Calculated values of effective electron mass, band gap and effective hole mass across crystals of three elements

Using LDA as implemented in SIESTA, we computed the effective electron mass, band gap and effective hole mass of 14 crystals of three elements. The table below summarizes these values. Before these calculations, the structures had been relaxed with rVV10. The mean atomic mass listed here is fixed by the formula and is therefore not an outcome of the calculations.

```
crystal,structure,electron mass (mₑ),mean atomic mass (u),band gap (eV),hole mass (mₑ)
BaSnBr4,P4/nmm,0.552,96,2.4,0.982
SrSnBr4,P4/nmm,0.532,88,2.3,1.022
In2SiS3,P-1,0.413,59,1.4,0.530
WMo3O12,Pm,0.914,41,1.3,1.734
Bi4Se3S3,Pm,0.576,117,1.0,1.320
SnPbBr4,P4/nmm,0.336,108,1.0,1.068
CdSn5O6,Pm,0.517,67,0.9,1.230
V2MoO8,Cm,1.230,30,0.8,2.693
Pb2SeS,Amm2,0.141,131,0.7,0.243
WMo3S12,Pm,2.370,54,0.6,1.044
CdSn5S6,Pm,0.322,75,0.5,0.413
AlB5As6,P-62m,0.339,44,0.5,0.559
AlB5P6,P-62m,0.289,22,0.4,0.650
ScBN2,Pmma,0.315,21,0.4,0.666
```

Of all the entries, V2MoO8 reaches the largest effective hole mass, 2.693 mₑ, whereas Pb2SeS shows the smallest, 0.243 mₑ. The effective hole mass and the effective electron mass largely move together, so a larger effective hole mass mostly comes with a larger effective electron mass. Compare Bi4Se3S3 with WMo3S12. The effective hole mass is larger for Bi4Se3S3 (1.320 mₑ against 1.044 mₑ), but the effective electron mass of Bi4Se3S3 is smaller (0.576 mₑ against 2.370 mₑ). The 3 crystals that contain oxygen have a mean effective hole mass of 1.886 mₑ, while the others average 0.772 mₑ.